The 7 crystals of two elements in the following table were each treated with PBE in ABINIT, and the table shows the calculated Fermi velocity, degree of spin polarisation near the Fermi level and maximum atomic spin moment.

\begin{tabular}{lrrr}
\hline
crystal & mean Fermi velocity (×10⁵ m/s) & degree of spin polarisation (\%) & max. spin moment of an atom (μB) \\
\hline
CoCu3 (Fm-3m) & 1.762 & 76.6 & 1.453 \\
NiPd (WC type) & 2.073 & 82.7 & 0.860 \\
TiAu (Pmma) & 3.079 & 28.3 & 0.636 \\
CoRh (CsCl type) & 3.183 & 76.0 & 2.138 \\
CoCu (R-3m) & 3.483 & 65.1 & 1.643 \\
CrAs (NiAs type) & 4.600 & 35.9 & 2.432 \\
CrSb (NiAs type) & 4.800 & 38.6 & 2.698 \\
\hline
\end{tabular}

At the top of the range for Fermi velocity is CrSb, with 4.800 ×10⁵ m/s. At the bottom is CoCu3, with 1.762 ×10⁵ m/s. As the maximum atomic spin moment becomes larger, the Fermi velocity mostly becomes higher too, with some exceptions. CoCu3 and TiAu go against this tendency. The maximum atomic spin moment is larger for CoCu3 (1.453 μB) than for TiAu (0.636 μB), whereas the Fermi velocity of CoCu3, 1.762 ×10⁵ m/s, is lower than that of TiAu, 3.079 ×10⁵ m/s.